The table lists the substitution energy, change in volume per atom and distance to the site's neighbours of 13 point defects in crystals that contain selenium. We calculate all values with MACE-MPA-0+D3(BJ) in MACE 0.3.16.

```
crystal,crystal structure,defect,substitution energy (eV),change in volume (%),mean distance to neighbours (Å)
SiSeS,Pban,"Br-doped, cell of 48 atoms",0.15,-1.527,2.42
MoSe2,P6_3/mmc,"P-doped, cell of 24 atoms",1.16,-1.006,2.41
MoTeSe,P-6m2,"As-doped, cell of 24 atoms",1.28,-0.635,2.55
ZrHfSe4,P-3m1,"P-doped, cell of 36 atoms",1.87,-0.379,2.56
ZrSnSe3S,P3m1,"Sb-doped, cell of 24 atoms",0.60,-0.219,2.70
ZrHf3Se3S5,Pm,"P-doped, cell of 24 atoms",2.27,-0.203,2.53
Zr2Hf3SeS9,Cm,"As-doped, cell of 30 atoms",2.41,0.047,2.66
W2Mo2Se5S3,P3m1,"Fe-doped, cell of 36 atoms",2.04,0.125,2.36
SnSe2,CdI2 type,"Ca-doped, cell of 27 atoms",-1.55,0.175,2.87
Sb2TeSe2,R3m,"Cl-doped, +2% biaxial strain in the (0001) plane, cell of 35 atoms",-0.79,0.285,2.93
BiSbTe2Se,R3m,"Br-doped, cell of 30 atoms",-0.70,0.400,3.07
InSe,P6_3/mmc,"Bi-doped, cell of 32 atoms",1.66,0.798,2.87
Ti2Sn2SeS7,P3m1,"Bi-doped, cell of 36 atoms",1.26,0.861,2.73
```

The change in volume per atom and the distance to the site's neighbours follow a common trend: where the change in volume per atom is larger, the distance to the site's neighbours is usually larger too. The trend does not hold for Fe-doped W2Mo2Se5S3 and As-doped MoTeSe. Although the change in volume per atom of Fe-doped W2Mo2Se5S3 is larger (0.125 % against -0.635 %), its distance to the site's neighbours is smaller (2.36 Å against 2.55 Å). The table spans change in volume per atom values between -1.527 %, for Br-doped SiSeS, and 0.861 %, for Bi-doped Ti2Sn2SeS7.